For 18 films with (11-20) faces that contain iodine we ran PBEsol calculations in Quantum ESPRESSO. The table shows the resulting surface energy and band gap.

| crystal | crystal structure | film | surface energy (J/m²) | band gap (eV) |
|---|---|---|---|---|
| AgBiPI(11-20) | R3m | 6.1 Å | 0.328 | 0.000 |
| Fe2AsI(11-20) | P-6m2 | 3.7 Å | 0.392 | 0.000 |
| MgZnPI(11-20) | P3m1 | 6.4 Å | 0.373 | 1.608 |
| ScCu2IN2(11-20) | P-6m2 | 8.1 Å | 0.600 | 0.000 |
| CaHgI2F2(11-20) | R-3m | 7.8 Å | 0.035 | 2.232 |
| Hg2AsI(11-20) | R3m | 6.7 Å | 0.102 | 1.578 |
| BaSrPI(11-20) | R3m | 6.9 Å | 0.641 | 0.739 |
| BaZrPI(11-20) | R3m | 4.1 Å | 0.669 | 0.000 |
| Y3Si2I(11-20) | P-3m1 | 8.3 Å | 1.203 | 0.000 |
| KNaI2(11-20) | R-3m | 7.1 Å | 0.203 | 3.222 |
| BaSrI2F2(11-20) | R-3m | 4.3 Å | 0.142 | 3.606 |
| Ca2IN(11-20) | R-3m | 7.5 Å | 0.611 | 1.391 |
| Sr2IN(11-20) | R-3m | 5.9 Å | 0.643 | 0.372 |
| Cd2PI(11-20) | R3m | 8.7 Å | 0.257 | 1.396 |
| Mg2AsI(11-20) | P3m1 | 4.1 Å | 0.403 | 1.326 |
| ZnCdAsI(11-20) | R3m | 6.6 Å | 0.211 | 1.595 |
| Ag2IBr(11-20) | R3m | 8.9 Å | 0.074 | 1.698 |
| KPtS6I(11-20) | P312 | 9.2 Å | 0.160 | 0.000 |

On the whole, a higher surface energy goes with a smaller band gap in this table. Expect some exceptions. The tendency does not hold for Ca2IN(11-20) and KPtS6I(11-20). The surface energy of Ca2IN(11-20) is 0.611 J/m² and that of KPtS6I(11-20) is 0.160 J/m², but the band gap of Ca2IN(11-20) (1.391 eV) is larger than that of KPtS6I(11-20) (0.000 eV).